VASP was used to compute the density, minimum direct gap and mean nearest-neighbour distance of 6 crystals of space group I-4 that contain oxygen with rSCAN. The table collects the results.

```
crystal  density (g/cm³)  minimum direct gap (eV)  mean nearest-neighbour distance (Å)
BPO4               2.796                    8.461                                1.471
BNO4               3.077                    7.202                                1.393
BAsO4              3.622                    5.851                                1.505
TiSiO4             1.893                    4.691                                1.647
BSbO4              4.151                    3.709                                1.538
SiPbO4             4.648                    2.641                                1.704
```

The density ranges from 1.893 g/cm³ for TiSiO4 up to 4.648 g/cm³ for SiPbO4. In most cases, the crystal with the higher density has the smaller minimum direct gap. BNO4 and TiSiO4 go against the trend. The density is 3.077 g/cm³ for BNO4 and 1.893 g/cm³ for TiSiO4. But the minimum direct gap is 7.202 eV for BNO4 and 4.691 eV for TiSiO4, so it is larger for BNO4. The density moves up and down in the series BNO4 3.077 g/cm³, BPO4 2.796 g/cm³, BAsO4 3.622 g/cm³, BSbO4 4.151 g/cm³, even though each step only replaces one element with the next one down the same group.